## Maximum zone-centre phonon frequency without LO shift, density and density of states near the Fermi level in a set of crystals that contain nickel

For 9 crystals that contain nickel the calculated maximum zone-centre phonon frequency without LO shift, density and density of states near the Fermi level are given below. The calculations used PBE and were run in VASP 6.6.1.

| crystal | structure | max. phonon at Γ, no LO shift (cm⁻¹) | density (g/cm³) | DOS within 0.2 eV of the Fermi level (states/eV per atom) |
|---|---|---|---|---|
| NiCuAgBi | F-43m | 131.14 | 10.48 | 0.35 |
| In4NiAg | I422 | 181.01 | 8.22 | 0.50 |
| ZnNiSn2 | P-3m1 | 214.71 | 7.60 | 0.42 |
| TaNi2 | I4/mmm | 247.74 | 12.45 | 0.45 |
| CoNiPd | P3m1 | 261.92 | 9.85 | 1.27 |
| Ni2SbAs | P-6m2 | 269.40 | 8.09 | 0.56 |
| NbAlNiCu | P4mm | 296.18 | 7.35 | 0.78 |
| Al3NiAg2 | P4/mmm | 319.69 | 6.51 | 0.29 |
| Al2CoNi | I4/mmm | 356.19 | 5.98 | 0.61 |

- On the whole, the density falls as the maximum zone-centre phonon frequency without LO shift rises: where the maximum zone-centre phonon frequency without LO shift is higher, the density is mostly lower.
- The tendency does not hold for TaNi2 and In4NiAg. Although TaNi2 has the higher maximum zone-centre phonon frequency without LO shift, 247.74 cm⁻¹ compared with 181.01 cm⁻¹, its density of 12.45 g/cm³ is higher than the 8.22 g/cm³ of In4NiAg.
- For the 3 entries that contain aluminium, the mean maximum zone-centre phonon frequency without LO shift is 324.02 cm⁻¹. The remaining entries give 217.65 cm⁻¹.
- The highest maximum zone-centre phonon frequency without LO shift in the table belongs to Al2CoNi (356.19 cm⁻¹), the lowest to NiCuAgBi (131.14 cm⁻¹).

The densities are likely slightly too low, since PBE usually gives volumes slightly larger than measured.